We calculated the band gap and electron affinity of 9 films with (001) faces that contain oxygen with HSE06@PBE. The calculations were run in GPAW, and the results are collected in the table below. All structures were first relaxed with r2SCAN. Only then were the listed properties calculated, with a different method.

| crystal | crystal structure | film | band gap (eV) | electron affinity (eV) |
|---|---|---|---|---|
| GeSnO4(001) | I4_1/a | 8.0 Å | 2.99 | 6.221 |
| Sr2PdO3(001) | Immm | 6.4 Å | 2.04 | 2.132 |
| NbAlO4(001) | C2/m | 18.5 Å | 5.27 | 2.856 |
| YAsO4(001) | I4_1/a | 8.4 Å | 5.79 | 2.891 |
| MgHf2O5(001) | Cmcm | 10.4 Å | 5.16 | 1.502 |
| NaBrO3(001) | P2_13 | 13.3 Å | 6.20 | 1.709 |
| CaMoO4(001) | I4_1/a | 5.7 Å | 5.51 | 3.007 |
| NaSbO2(001) | C2/c | 10.9 Å | 2.65 | 2.809 |
| CsReO4(001) | I4_1/amd | 7.3 Å | 6.00 | 2.444 |

Knowing the band gap of a crystal here tells one little about its electron affinity. The largest band gap in the table belongs to NaBrO3(001) (6.20 eV). The smallest band gap belongs to Sr2PdO3(001) (2.04 eV).